Calculations with PET-OMAD-S in UPET supply the Debye temperature and Poisson's ratio of the 11 crystals of two elements gathered in the following table. The mean atomic mass is given by the chemical formula alone and was not calculated.

```
crystal   structure  mean atomic mass (u)  elastic Debye temperature (K)  Poisson's ratio
SnPb         P4/mmm                 163.0                            109           0.4101
PtBi      NiAs type                 202.0                            172           0.3708
CaPb3    Cu3Au type                 165.4                            137           0.3338
ZnPd         P4/mmm                  85.9                            331           0.3304
Si3Ge          Fmm2                  39.2                            397           0.3094
LaY3     Cu3Au type                 101.4                            174           0.3047
Al5Ru          Pmmm                  39.3                            469           0.3023
BaSe      rock salt                 108.2                            203           0.2760
RbBr      rock salt                  82.7                            136           0.2690
Nb3Al8         C2/m                  45.0                            553           0.2185
Li3Sb      P6_3/mmc                  35.6                            335           0.1822
```

Of the crystals listed, SnPb has the highest Poisson's ratio, 0.4101, and Li3Sb the lowest, 0.1822. In general, a higher mean atomic mass goes together with a higher Poisson's ratio, though not in every case. An exception appears with BaSe and Si3Ge. Although BaSe has the higher mean atomic mass (108.2 u against 39.2 u), its Poisson's ratio of 0.2760 is lower than the 0.3094 of Si3Ge.